Calculated work function, surface energy, density of states near the Fermi level and mean nearest-neighbour distance for films with (111) faces

Each row is one of 10 films with (111) faces. The work function, surface energy, density of states near the Fermi level and mean nearest-neighbour distance come from calculations with r2SCAN. The program was GPAW.

| crystal | crystal structure | film | work function (eV) | surface energy (J/m²) | DOS within 0.2 eV of the Fermi level (states/eV per atom) | mean nearest-neighbour distance (Å) |
|---|---|---|---|---|---|---|
| Zr(111) | fcc | 7.7 Å | 4.390 | 1.65 | 1.7 | 3.11 |
| YIn3(111) | Cu3Au type | 5.3 Å | 3.545 | 0.81 | 0.7 | 3.03 |
| Rh(111) | fcc | 8.8 Å | 5.123 | 2.24 | 1.6 | 2.67 |
| Ge(111) | Pm-3m | 9.2 Å | 4.441 | 0.90 | 0.7 | 2.59 |
| Ga2Au(111) | antifluorite | 10.5 Å | 4.395 | 0.77 | 0.4 | 2.64 |
| Ba(111) | fcc | 7.1 Å | 2.275 | 0.31 | 2.1 | 4.40 |
| Al(111) | fcc | 14.0 Å | 4.051 | 0.92 | 0.4 | 2.82 |
| CoSi2(111) | fluorite | 18.4 Å | 5.243 | 1.68 | 0.5 | 2.30 |
| Sc(111) | fcc | 5.4 Å | 3.570 | 1.23 | 2.6 | 3.08 |
| Al2Au(111) | antifluorite | 10.4 Å | 4.215 | 1.22 | 0.5 | 2.57 |

Compare the density of states near the Fermi level with the mean nearest-neighbour distance. In most cases the crystal whose density of states near the Fermi level is higher also has the larger mean nearest-neighbour distance. Ge(111) is an exception. Its density of states near the Fermi level is higher than that of Al(111) (0.7 states/eV per atom against 0.4 states/eV per atom). Yet its mean nearest-neighbour distance is smaller: 2.59 Å against 2.82 Å.